Band gaps for a set of crystals that contain bismuth

Listed below are the band gaps of 9 crystals that contain bismuth, as calculated with RPBE+D3 in GPAW 26.7.0. All structures were first relaxed with PBE, and these relaxed structures were used here. Of the listed quantities, only the mean atomic mass is not a calculated result, since the formula fixes it.

| crystal | mean atomic mass (u) | band gap (eV) |
|---|---|---|
| RbLiBi2O4 (C2) | 71.8 | 2.36 |
| RbNaBi2O4 (C2) | 73.8 | 2.22 |
| RbKBi2O4 (C2) | 75.8 | 2.12 |
| Al3Ga3Bi2As4 (Cm) | 84.0 | 0.00 |
| RbAgBi2O4 (C2) | 84.4 | 2.14 |
| Al2BiSb (P-4m2) | 96.2 | 0.45 |
| RbTlBi2O4 (C2) | 96.5 | 2.07 |
| GaInBi2 (R3m) | 150.6 | 0.00 |
| BaAu4Bi2 (R-3m) | 191.9 | 0.00 |

A single element is replaced by the next heavier one from the same group in this series, and the band gap drops each time: RbLiBi2O4 2.36 eV, RbNaBi2O4 2.22 eV, RbKBi2O4 2.12 eV. On the whole, band gap and mean atomic mass move in opposite directions: where the band gap is larger, the mean atomic mass tends to be lower. Not every pair follows this. RbTlBi2O4 has a larger band gap than Al3Ga3Bi2As4, 2.07 eV against 0.00 eV, yet its mean atomic mass is higher: 96.5 u against 84.0 u. Of the entries, 5 contain oxygen. Their mean band gap is 2.18 eV, while the remaining crystals average 0.11 eV.